For 11 crystals that contain vanadium, the minimum optical phonon frequency, density of states near the Fermi level and Poisson's ratio were calculated with PBEsol using VASP, and the results are collected in the table below.

| crystal | min. optical phonon at Γ (cm⁻¹) | DOS within 0.2 eV of the Fermi level (states/eV per atom) | Poisson's ratio |
|---|---|---|---|
| TiVSi (P4/nmm) | 134.7 | 0.764 | 0.35 |
| V3Au (Pm-3n) | 86.0 | 1.762 | 0.34 |
| V2CrFe (P4/mmm) | 152.3 | 0.637 | 0.33 |
| VMo3 (Cmmm) | 120.5 | 0.548 | 0.32 |
| VAlCo2 (Heusler) | 229.1 | 0.545 | 0.28 |
| VWC (I-4m2) | 125.0 | 0.660 | 0.26 |
| VRuN (P4/nmm) | 133.4 | 0.769 | 0.26 |
| VWN2 (Pmm2) | 218.0 | 0.472 | 0.23 |
| HfV3C4 (Pm-3m) | 176.3 | 0.534 | 0.22 |
| NbV3C4 (Pm-3m) | 215.3 | 0.540 | 0.22 |
| Ti3VC4 (Pm-3m) | 274.2 | 0.301 | 0.21 |

The Poisson's ratio ranges from 0.21 for Ti3VC4 up to 0.35 for TiVSi. Crystals with a higher density of states near the Fermi level tend, on the whole, to have a higher Poisson's ratio as well. VRuN and V2CrFe illustrate an exception: the density of states near the Fermi level of VRuN (0.769 states/eV per atom) is higher than that of V2CrFe (0.637 states/eV per atom), but the Poisson's ratio of VRuN (0.26) is lower than that of V2CrFe (0.33). In the same way, although the density of states near the Fermi level of VWC (0.660 states/eV per atom) is higher than that of VMo3 (0.548 states/eV per atom), the Poisson's ratio of VWC (0.26) is lower than that of VMo3 (0.32).